**Formation energy, maximum zone-centre phonon frequency without LO shift and minimum direct gap of crystals that contain aluminium**

Here we look at 10 crystals that contain aluminium. For each one, the formation energy, maximum zone-centre phonon frequency without LO shift and minimum direct gap were calculated with PBE, using GPAW.

| crystal | formation energy (eV/atom) | max. phonon at Γ, no LO shift (cm⁻¹) | minimum direct gap (eV) |
|---|---|---|---|
| AlF3 (ReO3 type) | −3.488 | 629 | 8.11 |
| Al3BiSb2 (I-4m2) | −0.091 | 317 | 0.68 |
| Al3Ga2Sb3As2 (Cm) | −0.249 | 331 | 0.39 |
| AlInCu2O4 (C2/m) | −1.510 | 682 | 1.04 |
| AlInS3 (R-3) | −0.783 | 362 | 1.45 |
| YAl2N3 (Cmcm) | −1.047 | 758 | 2.07 |
| TaNbAl2Fe4 (R-3m) | −0.422 | 338 | 0.32 |
| NbAlO4 (P-4m2) | −2.618 | 696 | 2.22 |
| NbAlFe2 (Heusler) | −0.397 | 333 | 0.31 |
| AlH3 (R-3c) | −0.001 | 1984 | 2.37 |

In most cases, a crystal whose maximum zone-centre phonon frequency without LO shift is higher also has a larger minimum direct gap. Compared with AlF3, YAl2N3 has the higher maximum zone-centre phonon frequency without LO shift (758 cm⁻¹ against 629 cm⁻¹), yet its minimum direct gap of 2.07 eV is smaller than the 8.11 eV of AlF3. The same thing happens with TaNbAl2Fe4 and Al3BiSb2. Although TaNbAl2Fe4 has a higher maximum zone-centre phonon frequency without LO shift than Al3BiSb2 (338 cm⁻¹ versus 317 cm⁻¹), its minimum direct gap is smaller (0.32 eV versus 0.68 eV). The highest maximum zone-centre phonon frequency without LO shift in this table is that of AlH3, 1984 cm⁻¹, while the lowest is that of Al3BiSb2, 317 cm⁻¹.

These results do not show whether each crystal can be made in practice, and some of them are known only on paper.